## Calculated maximum shift of a host atom and outward shift of the neighbours of point defects in crystals that contain phosphorus

The following table gathers calculated maximum shift of a host atom and outward shift of the neighbours for 19 point defects in crystals that contain phosphorus. The calculations were performed in VASP 6.6.1 at the PBE level.

| crystal | crystal structure | defect | max. shift of a host atom (Å) | mean outward shift of neighbours (Å) |
|---|---|---|---|---|
| TaNbP2 | Imm2 | Ta-on-Nb antisite, −2% biaxial strain in the (001) plane, cell of 36 atoms | 0.005 | 0.00 |
| GaIn4Sb3P2 | R3m | In-on-P antisite (next to 1 Ga and 3 In), cell of 30 atoms | 0.307 | 0.17 |
| In2AsP | Cm | In vacancy (site 5 of 6), cell of 23 atoms | 0.296 | -0.18 |
| Al2AsP | R3m | Al vacancy (next to 1 As and 3 P), cell of 51 atoms | 0.414 | -0.12 |
| GaInAsP | P3m1 | As vacancy (site 3 of 3), cell of 35 atoms | 0.442 | -0.21 |
| Ga4InSbP4 | R3m | Ga vacancy (site 3 of 4), cell of 29 atoms | 0.196 | -0.03 |
| GaInSbP | P3m1 | Sb vacancy (site 1 of 3), cell of 35 atoms | 0.650 | -0.40 |
| Al4SbP3 | R3m | Al-on-P antisite (site 2 of 3), cell of 32 atoms | 0.119 | 0.11 |
| Al3GaAs3P | R3m | Al-on-P antisite, cell of 32 atoms | 0.188 | 0.10 |
| Ga5P4N | R3m | P vacancy (site 4 of 4), cell of 29 atoms | 0.337 | -0.18 |
| B2PN | P-4m2 | P vacancy, cell of 31 atoms | 0.435 | -0.27 |
| AlGaInP3 | P3m1 | P vacancy (next to 3 Al and 1 Ga), cell of 35 atoms | 0.440 | -0.16 |
| TiCu4As2P2 | P4/mmm | As-on-Ti antisite, cell of 36 atoms | 0.094 | 0.06 |
| Al5Sb2P3 | R3m | Al-on-Sb antisite (site 2 of 2), cell of 40 atoms | 0.144 | -0.08 |
| Ga5As4P | R3m | As vacancy (site 4 of 4), cell of 29 atoms | 0.432 | -0.26 |
| Al5SbAs3P | R3m | As vacancy (site 3 of 3), cell of 29 atoms | 0.588 | -0.33 |
| AlGaSbP | R3m | Sb-on-Ga antisite, cell of 28 atoms | 0.324 | 0.24 |
| GaIn3P4 | Cm | Ga-on-P antisite (site 2 of 4), cell of 32 atoms | 0.122 | 0.07 |
| GaAlP2 | P-4m2 | P vacancy, cell of 31 atoms | 0.249 | -0.18 |

At 0.650 Å, the maximum shift of a host atom of the Sb vacancy in GaInSbP is the largest in the table, whereas that of the Ta-on-Nb antisite in TaNbP2, at 0.005 Å, is the smallest. There is a general tendency for the outward shift of the neighbours to be smaller in those crystals whose maximum shift of a host atom is larger.

Compare the Sb-on-Ga antisite in AlGaSbP with the Ta-on-Nb antisite in TaNbP2: the maximum shift of a host atom is larger for the Sb-on-Ga antisite in AlGaSbP (0.324 Å, against 0.005 Å), whereas the outward shift of the neighbours is larger (0.24 Å, against 0.00 Å). Another case of this kind concerns the In-on-P antisite in GaIn4Sb3P2 and the Al-on-Sb antisite in Al5Sb2P3. Although the maximum shift of a host atom of the In-on-P antisite in GaIn4Sb3P2 is larger (0.307 Å, as opposed to 0.144 Å for the Al-on-Sb antisite in Al5Sb2P3), its outward shift of the neighbours is larger, namely 0.17 Å against -0.08 Å.